### Calculated density and minimum optical phonon frequency of crystals that contain zinc

The following table reports calculated density and minimum optical phonon frequency for 17 crystals that contain zinc, obtained with PET-OMat-S in UPET.

| crystal | density (g/cm³) | min. optical phonon at Γ (cm⁻¹) |
|---|---|---|
| Mg6Zn2CN (P4/mmm) | 3.1 | 98 |
| LaZn2Re (P4/mmm) | 9.9 | 91 |
| Zn2AuGe (F-43m) | 9.6 | 66 |
| BaZn2As2 (I4/mmm) | 5.9 | 66 |
| ZnCdO2 (Pmc2_1) | 6.0 | 55 |
| Mn3ZnTe4 (P-43m) | 4.9 | 50 |
| Zn3CdS4 (P3m1) | 4.2 | 44 |
| Zn4SnS5 (R3m) | 4.2 | 37 |
| Zn3Ag3Pb2 (Pmm2) | 9.3 | 27 |
| Zn5FeTe6 (P3m1) | 5.4 | 22 |
| MgZnPbSe3 (P3m1) | 5.0 | 13 |
| Nb2ZnSe6 (P4_2/mnm) | 5.5 | -39 |
| TiZnN2 (P3m1) | 5.4 | -87 |
| La2VZnO6 (P4/mmm) | 6.6 | -97 |
| Mg6Zn2GaN (P4/mmm) | 2.9 | -124 |
| Sm2VZnO6 (P4/mmm) | 7.2 | -145 |
| LaZnTlMoO6 (F-43m) | 7.6 | -196 |

The minimum optical phonon frequency does not follow the density in any clear way across the table. Among the crystals considered, Mg6Zn2CN has the highest minimum optical phonon frequency (98 cm⁻¹), whereas LaZnTlMoO6 has the lowest minimum optical phonon frequency (-196 cm⁻¹). For the 4 crystals that contain oxygen, we obtain a mean minimum optical phonon frequency of -96 cm⁻¹, while the rest average 20 cm⁻¹. As is customary, the table gives imaginary phonon frequencies with a negative sign, and each of them signals that the structure in this form is unstable.